For 13 crystals that contain sulfur, the formation energy and density were calculated with HSE06 in the unnamed code and collected in the table below. The mean atomic mass listed for each crystal followed from its formula and was not computed. The calculations did not settle whether each of these crystals can be made. Some of them exist only on paper.

| crystal | formation energy (eV/atom) | mean atomic mass (u) | density (g/cm³) |
|---|---|---|---|
| Cu3AsSeS3 (R3m) | -0.2595 | 55.09 | 4.773 |
| CdAg2PbTeS3 (Cm) | -0.2859 | 94.89 | 5.723 |
| CdAg2SnTe3S (Cc) | -0.3402 | 107.71 | 5.665 |
| InAgSeS (R-3m) | -0.4466 | 83.43 | 6.485 |
| CdCu2SnSeS3 (Cm) | -0.5317 | 66.67 | 4.963 |
| InAgS2 (I-42d) | -0.5652 | 71.70 | 4.797 |
| Li2In4Bi2SeS3 (C2) | -0.6232 | 88.86 | 5.274 |
| Li2In4Bi2Se3S (C2) | -0.6272 | 96.67 | 5.471 |
| AgGaS2 (I-42d) | -0.6444 | 60.43 | 4.609 |
| V3GeS8 (Immm) | -0.6939 | 40.16 | 3.636 |
| GaCdCuS3 (Cc) | -0.7251 | 56.98 | 4.509 |
| SrNiS3 (P6_3/mmc) | -0.9282 | 48.50 | 3.952 |
| Li2ZnSiSe2S2 (C2) | -1.0375 | 41.18 | 3.293 |

Crystals with a higher density tended to have a higher formation energy as well. The tendency did not hold for Li2In4Bi2Se3S and Cu3AsSeS3. With a higher density (5.471 g/cm³ against 4.773 g/cm³), Li2In4Bi2Se3S nevertheless had the lower formation energy of the two (-0.6272 eV/atom against -0.2595 eV/atom).